In LAMMPS 22 Jul 2025, with MEAM, the Young's modulus, transverse speed of sound and lattice parameter a were calculated for 8 crystals of space group P4mm, and the table reports the results.

| crystal | Young's modulus (GPa) | transverse speed of sound (km/s) | a (Å) |
|---|---|---|---|
| MnFeCo3Ni3 | 208.59 | 3.04 | 3.539 |
| Ti5Co11 | 181.89 | 2.98 | 3.697 |
| FeCoNi2 | 197.12 | 2.94 | 2.469 |
| MnFe2Co | 172.42 | 2.83 | 2.884 |
| MnFeNi2 | 159.74 | 2.70 | 2.522 |
| CrFeNi2 | 158.76 | 2.69 | 2.519 |
| Fe4CoNi3 | 159.65 | 2.66 | 2.491 |
| NiPd | 176.79 | 2.50 | 2.661 |

Taken over the whole table, a higher Young's modulus is mostly found together with a higher transverse speed of sound. With a transverse speed of sound of 2.70 km/s, MnFeNi2 exceeds NiPd (2.50 km/s) in this respect, yet the Young's modulus of MnFeNi2, 159.74 GPa, is lower than that of NiPd, 176.79 GPa. Of the entries, 5 contain cobalt, and their mean Young's modulus is 183.93 GPa, compared with 165.10 GPa for the remaining crystals. The highest Young's modulus in the table belongs to MnFeCo3Ni3 (208.59 GPa), the lowest to CrFeNi2 (158.76 GPa).